The table lists the density of states near the Fermi level, distance to the site's neighbours and change in volume per atom of 12 point defects in crystals that contain ruthenium, calculated with PBEsol in VASP.

```
crystal    crystal structure                      defect  DOS within 0.4 eV of the Fermi level (states/eV per atom)  mean distance to neighbours (Å)  change in volume (%)
RuTe2                   Pa-3                    12.5% In                                                       0.29                            2.864                 4.064
Al4RuMo                 Cmmm  Si-doped, cell of 36 atoms                                                       0.81                            2.825                -0.448
TaNbRu6               P4/mmm  Ag-doped, cell of 32 atoms                                                       1.05                            2.770                 0.479
Al2CuRu                 Cmme  Pt-doped, cell of 32 atoms                                                       0.48                            2.697                 0.861
CoRuSi2               P4/mmm  As-doped, cell of 32 atoms                                                       0.46                            2.696                 1.120
Al3Cu4Ru3                 Pm                      25% Pd                                                       0.64                            2.663                 2.753
VFeRu2               Heusler                      25% Ta                                                       0.92                            2.623                 2.682
RuSi               CsCl type                    12.5% Pd                                                       0.36                            2.558                 1.544
Co3Ru               P6_3/mmc  Pd-doped, cell of 24 atoms                                                       1.44                            2.526                 0.868
RuO2                P4_2/mnm   P-doped, cell of 24 atoms                                                       0.66                            2.144                 4.322
SrRuO3                I4/mcm                     4.17% N                                                       0.55                            1.787                 0.017
RuB2                    Pmmn   C-doped, cell of 24 atoms                                                       0.29                            1.683                -0.431
```

The density of states near the Fermi level and the change in volume per atom of these crystals do not appear to be related in any systematic way.